### Comparison of work function, maximum atomic spin moment and density of states near the Fermi level across films with (110) faces

All 14 films with (110) faces in the table were calculated in VASP with PBEsol, and the work function, maximum atomic spin moment and density of states near the Fermi level given are the resulting values. For the structures, we used geometries relaxed with PBE.

```
crystal          crystal structure                     film  work function (eV)  max. spin moment of an atom (μB)  DOS within 0.2 eV of the Fermi level (states/eV per atom)
MnNiSb(110)           half-Heusler                   10.4 Å                4.55                               3.8                                                      0.370
CrAu4(110)                    I4/m                   13.8 Å                5.03                               3.7                                                      0.478
FeCo2Ge(110)               Heusler                    8.1 Å                4.81                               2.9                                                      0.571
Al5Fe2Ni7(110)                   –  14 Å, Fe at the surface                4.78                               3.0                                                      0.685
FeCoNi2Si4(110)                  –   9 Å, Fe at the surface                4.93                               1.3                                                      0.731
Li3Al2Fe3(110)                   –   8 Å, Li at the surface                3.52                               2.2                                                      0.770
Mn2ZnAl(110)                P4/mmm                    7.7 Å                4.45                               3.2                                                      0.888
Fe3Si(110)                   Fm-3m                    5.9 Å                4.86                               2.6                                                      0.985
BeCo(110)                CsCl type                   11.0 Å                5.03                               0.9                                                      1.046
FeMo(110)                        –   9 Å, Fe at the surface                4.39                               2.6                                                      1.060
Fe3Ru2(110)                      –  10 Å, Ru at the surface                5.30                               2.4                                                      1.211
ZrCrRu2(110)                P4/mmm                    8.9 Å                4.29                               2.4                                                      1.306
Nb3Fe2(110)                      –  12 Å, Fe at the surface                4.11                               2.5                                                      1.458
Ni2AuIr(110)                  Pmmm                    4.3 Å                5.33                               0.8                                                      1.482
```

There is a general tendency here: where the density of states near the Fermi level is higher, the maximum atomic spin moment is usually smaller. One exception is FeMo(110) against FeCoNi2Si4(110): FeMo(110) has the higher density of states near the Fermi level (1.060 states/eV per atom against 0.731 states/eV per atom), yet its maximum atomic spin moment is larger, at 2.6 μB compared with 1.3 μB. Likewise, Nb3Fe2(110) and BeCo(110) do not follow the trend. The density of states near the Fermi level of Nb3Fe2(110) is higher, at 1.458 states/eV per atom against 1.046 states/eV per atom for BeCo(110), yet the maximum atomic spin moment of Nb3Fe2(110), 2.5 μB, is larger than that of BeCo(110), 0.9 μB. Of the crystals in the table, 3 contain cobalt. Their mean maximum atomic spin moment is 1.7 μB, while that of the others is 2.7 μB.